Selected crystals that contain nickel: calculated density, Poisson's ratio and maximum zone-centre phonon frequency without LO shift

Values of density, Poisson's ratio and maximum zone-centre phonon frequency without LO shift are given for 12 crystals that contain nickel. They were obtained from MACE-MPA-0 calculations run in MACE 0.3.16.

| crystal | density (g/cm³) | Poisson's ratio | max. phonon at Γ, no LO shift (cm⁻¹) |
|---|---|---|---|
| FeCoNiPd (Pmmm) | 9.275 | 0.285 | 234.9 |
| CoNi2Cu (Cmmm) | 8.929 | 0.291 | 276.2 |
| MnNi5Pt2 (Cmmm) | 12.211 | 0.300 | 251.4 |
| Co2NiRuGe4 (Pm) | 8.457 | 0.306 | 257.9 |
| Ni3Pd (Cmmm) | 9.628 | 0.307 | 271.2 |
| NiCuPdSn (Pmmm) | 9.913 | 0.323 | 204.7 |
| Ni5Si3 (Cmmm) | 7.136 | 0.326 | 420.3 |
| Al2NiCu (Heusler) | 5.874 | 0.346 | 318.1 |
| Ni7Si4 (P-6m2) | 6.816 | 0.348 | 398.9 |
| NiPd (C2/m) | 10.320 | 0.361 | 241.0 |
| NiRuSi4 (R-3m) | 5.239 | 0.443 | 343.5 |
| Ni2AuSb (Heusler) | 11.980 | 0.469 | 137.8 |

No trend linking density to Poisson's ratio is evident in the data. For the 3 members that contain cobalt, the mean Poisson's ratio is 0.294. For all other members it is 0.358.